## Debye temperature and shear modulus in a set of crystals that contain antimony

Here we look at 10 crystals that contain antimony. Their Debye temperature and shear modulus were calculated with MACE-MPA-0 in MACE 0.3.16 and are given in the table. Note for the mean atomic mass: it comes from the formula alone, not from the calculations.

\begin{tabular}{lrrrr}
\hline
crystal & structure & elastic Debye temperature (K) & shear modulus (GPa) & mean atomic mass (u) \\
\hline
SrCaCd4Sb4 & C2/m & 162.2 & 13.29 & 106.4 \\
AlGaInSb2As & C222 & 186.5 & 15.79 & 88.3 \\
TaBe2SbAs4 & Pmm2 & 222.1 & 19.97 & 77.6 \\
AlIn3SbAs3 & R3m & 224.3 & 21.84 & 89.7 \\
Al2GaIn3Sb4As2 & Cm & 226.9 & 22.76 & 92.1 \\
AlGa3SbAs3 & Amm2 & 273.8 & 28.08 & 72.8 \\
Cu12Sn3Sb & Pmm2 & 256.2 & 30.78 & 77.5 \\
MnCoSb & I-4m2 & 357.8 & 59.21 & 78.5 \\
TaNb3Sb4 & Pmm2 & 325.9 & 67.82 & 118.3 \\
TaFeSb & half-Heusler & 315.3 & 68.03 & 119.5 \\
\hline
\end{tabular}

MnCoSb has the highest Debye temperature here, 357.8 K, while SrCaCd4Sb4 has the lowest Debye temperature, 162.2 K. As a rule of thumb for this table, the shear modulus is higher in crystals whose Debye temperature is higher. The tendency does not hold everywhere. Compare MnCoSb and TaFeSb: the Debye temperature is 357.8 K for MnCoSb and 315.3 K for TaFeSb, while the shear modulus is 59.21 GPa for MnCoSb and 68.03 GPa for TaFeSb, so the shear modulus of MnCoSb is lower.